The following table gives the calculated band gap and ionisation energy for each of 12 films that contain oxygen. All values were obtained with LDA in GPAW 26.7.0. Before these calculations, the structures were relaxed with a different method, PBEsol.

```
crystal         crystal structure                     film  band gap (eV)  ionisation energy (eV)
Al5InO9(0001)                   –  13 Å, In at the surface            2.0                    4.83
GaInO3(100)                  C2/m                   19.1 Å            1.7                    7.02
HfSO(001)                   P2_13                    5.6 Å            2.5                    6.06
ZrTiPb2O6(010)               Amm2                   16.0 Å            2.3                    5.76
GeSnO4(010)                  Cmmm                   16.4 Å            0.8                    7.62
Sc2Si2O7(110)                C2/m                   10.1 Å            4.1                    7.52
TaAlO4(100)                  C2/m                   11.6 Å            3.7                    8.02
HfO2(001)                  P2_1/c                    7.8 Å            4.1                    7.54
Al2O3(0001)                P3_121                   11.0 Å            3.5                    7.37
KClO3(010)                      –    8 Å, O at the surface            4.9                    6.91
SnO2(100)                P4_2/mnm                    7.2 Å            1.5                    8.10
Y2O3(0001)                  P-3m1                   17.3 Å            4.2                    6.69
```

In this table, the band gap and the ionisation energy show no clear relation to each other. The ionisation energy ranges from 4.83 eV for Al5InO9(0001) to 8.10 eV for SnO2(100).